**Crystals of space group Imm2 that contain copper: mean nearest-neighbour distance, density and formation energy**

The table lists the mean nearest-neighbour distance, density and formation energy of 6 crystals of space group Imm2 that contain copper. All values were calculated with PBE in Quantum ESPRESSO.

```
crystal   mean nearest-neighbour distance (Å)  density (g/cm³)  formation energy (eV/atom)
CoCu3Ag                                2.5371              9.2                      0.2168
Cu2Te                                  2.5249              6.5                      0.1441
CoNiCu                                 2.4873              8.9                      0.0887
Al2CuAg                                2.6561              6.1                     -0.0633
Al2CoCu2                               2.4782              6.3                     -0.1346
TiAl2Cu                                2.6584              4.5                     -0.1887
```

In general, a higher density goes with a higher formation energy, with some exceptions. The tendency does not hold for CoNiCu and Cu2Te. Although the density of CoNiCu is higher (8.9 g/cm³ against 6.5 g/cm³), its formation energy is lower (0.0887 eV/atom against 0.1441 eV/atom). Averaged over the 3 crystals that contain aluminium, the density is 5.6 g/cm³. The other crystals average 8.2 g/cm³.